We calculated the surface energy and mean nearest-neighbour distance of 12 films that contain palladium. The method was PET-OMat-S. The program was UPET 0.3.1. The results are collected in the table below.

<table>
<tr><th>crystal</th><th>crystal structure</th><th>film</th><th>surface energy (J/m²)</th><th>mean nearest-neighbour distance (Å)</th></tr>
<tr><td>ThPdSn(110)</td><td>half-Heusler</td><td>14.2 Å</td><td>1.2</td><td>2.87</td></tr>
<tr><td>Lu2InPd2(100)</td><td>P4/mbm</td><td>11.3 Å</td><td>1.2</td><td>2.83</td></tr>
<tr><td>HfPdBi(110)</td><td>I4mm</td><td>9.6 Å</td><td>0.9</td><td>2.79</td></tr>
<tr><td>AuPd(11-20)</td><td>WC type</td><td>8.4 Å</td><td>1.2</td><td>2.75</td></tr>
<tr><td>CuPdSn2(010)</td><td>Pnnm</td><td>10.6 Å</td><td>0.7</td><td>2.65</td></tr>
<tr><td>Cu3Pd(111)</td><td>Cu3Au type</td><td>8.6 Å</td><td>1.4</td><td>2.59</td></tr>
<tr><td>Cu4Pd(010)</td><td>I4/m</td><td>7.3 Å</td><td>1.6</td><td>2.55</td></tr>
<tr><td>GaPd2(010)</td><td>Pnma</td><td>8.2 Å</td><td>1.3</td><td>2.55</td></tr>
<tr><td>Co4Pd3(100)</td><td>C2/m</td><td>15.6 Å</td><td>1.9</td><td>2.49</td></tr>
<tr><td>Pd2SiGe(010)</td><td>Pmc2_1</td><td>6.2 Å</td><td>1.3</td><td>2.45</td></tr>
<tr><td>PdSi(100)</td><td>Pnma</td><td>11.2 Å</td><td>1.4</td><td>2.43</td></tr>
<tr><td>NiPdGe(100)</td><td>P4/nmm</td><td>5.4 Å</td><td>1.4</td><td>2.42</td></tr>
</table>

Which crystal has the largest mean nearest-neighbour distance? The answer is ThPdSn(110), with 2.87 Å. The smallest mean nearest-neighbour distance is found for NiPdGe(100), with 2.42 Å. The surface energy and the mean nearest-neighbour distance tend to move in opposite directions. Where the surface energy is higher, the mean nearest-neighbour distance is usually smaller. A few crystals may not follow this. Be careful with this trend. For ThPdSn(110), the surface energy is 1.2 J/m² and the mean nearest-neighbour distance is 2.87 Å. For CuPdSn2(010), the surface energy is 0.7 J/m² and the mean nearest-neighbour distance is 2.65 Å. Here the higher surface energy comes with a mean nearest-neighbour distance that is larger.